### Lattice parameter c and maximum zone-centre phonon frequency without LO shift for a set of crystals of the WC type

Calculations with PBE in GPAW gave the lattice parameter c and maximum zone-centre phonon frequency without LO shift of 16 crystals of the WC type, which are collected in this table.

| crystal | c (Å) | max. phonon at Γ, no LO shift (cm⁻¹) |
|---|---|---|
| MgZr | 5.516 | 227.73 |
| ZrHf | 5.120 | 125.64 |
| TaAl | 4.630 | 328.03 |
| CoAg | 4.593 | 210.30 |
| HfV | 4.478 | 198.11 |
| IrRu | 4.350 | 216.55 |
| LiPd | 4.183 | 393.83 |
| YTe | 4.040 | 171.44 |
| WGe | 3.617 | 273.78 |
| TaAs | 3.486 | 241.60 |
| TaP | 3.340 | 359.34 |
| NbP | 3.337 | 360.72 |
| WN | 2.900 | 459.90 |
| TaN | 2.899 | 536.41 |
| TaC | 2.882 | 501.90 |
| MoC | 2.824 | 596.02 |

The maximum zone-centre phonon frequency without LO shift ranged from 125.64 cm⁻¹ for ZrHf to 596.02 cm⁻¹ for MoC. Crystals with a larger lattice parameter c mostly had a lower maximum zone-centre phonon frequency without LO shift. One counterexample was TaAl, whose lattice parameter c of 4.630 Å was larger than that of YTe, at 4.040 Å. Its maximum zone-centre phonon frequency without LO shift, 328.03 cm⁻¹, was nevertheless higher than the 171.44 cm⁻¹ found for YTe. The series TaN 536.41 cm⁻¹, TaP 359.34 cm⁻¹, TaAs 241.60 cm⁻¹ differed in one element only, taken from successive rows of one group. Each step down gave a lower maximum zone-centre phonon frequency without LO shift.